Calculated with HSE06 in the unnamed code, the mean nearest-neighbour distance, surface energy and band gap of 9 films with (010) faces are collected in the table below.

| crystal | crystal structure | film | mean nearest-neighbour distance (Å) | surface energy (J/m²) | band gap (eV) |
|---|---|---|---|---|---|
| CdSiN2(010) | Pna2_1 | 6.7 Å | 1.809 | 1.80 | 2.59 |
| Ba2ZnAsN(010) | P2_1/m | 6.2 Å | 2.234 | 0.84 | 0.76 |
| MgVO3(010) | Cmcm | 5.1 Å | 1.808 | 0.81 | 3.52 |
| HfO2(010) | Pnma | 6.6 Å | 2.084 | 0.70 | 6.56 |
| Sr2ZnBiP(010) | P2_1/m | 4.5 Å | 2.561 | 0.66 | 1.60 |
| SrS3(010) | Aea2 | 8.1 Å | 2.289 | 0.25 | 2.56 |
| ZnCd2Hg2S5(010) | Cm | 4.1 Å | 2.383 | 0.24 | 2.71 |
| Ag2SiSe3(010) | Cmc2_1 | 10.8 Å | 2.361 | 0.20 | 2.08 |
| Ag2SiTe3(010) | Cmc2_1 | 11.4 Å | 2.568 | 0.18 | 1.50 |

The largest mean nearest-neighbour distance in the table belongs to Ag2SiTe3(010) (2.568 Å), the smallest to MgVO3(010) (1.808 Å). As a general tendency, a larger mean nearest-neighbour distance goes with a lower surface energy in this table. One exception: Sr2ZnBiP(010) has the larger mean nearest-neighbour distance (2.561 Å against 2.361 Å for Ag2SiSe3(010)), yet its surface energy (0.66 J/m²) is higher than that of Ag2SiSe3(010) (0.20 J/m²).